## Computed gap between filled and empty levels and maximum atomic spin moment of point defects in crystals that contain zinc

The values in the table were obtained from HSE03 calculations in the unnamed code and cover the gap between filled and empty levels and maximum atomic spin moment of 7 point defects in crystals that contain zinc. Structural relaxation had been carried out earlier with r2SCAN, and the relaxed structures were used as given.

\begin{tabular}{lrrrr}
\hline
crystal & crystal structure & defect & gap between filled and empty levels (eV) & max. spin moment of an atom (μB) \\
\hline
Zn2SiGeAs4 & I-4 & Fe-doped, cell of 32 atoms & 0.00 & 3.54 \\
ZnTe & zinc blende & Rh-doped, cell of 32 atoms & 0.98 & 1.55 \\
Zn2SiO4 & I-42d & Si vacancy, cell of 27 atoms & 2.39 & 0.78 \\
Zn3CdO4 & P3m1 & Cd vacancy (site 2 of 2), cell of 47 atoms & 0.00 & 0.49 \\
MgZn3Cd2O6 & Cm & Cd vacancy (site 2 of 2), cell of 35 atoms & 0.02 & 0.48 \\
CaZnC2O6 & R-3 & B-doped, cell of 40 atoms & 0.80 & 0.20 \\
Mg2ZnCdO4 & P4/mmm & F interstitial, cell of 33 atoms & 0.00 & 0.16 \\
\hline
\end{tabular}

The gap between filled and empty levels did not follow the maximum atomic spin moment in any clear way across these crystals. Splitting the table gave a mean gap between filled and empty levels of 0.01 eV for the 3 crystals that contain cadmium and of 1.04 eV for the rest.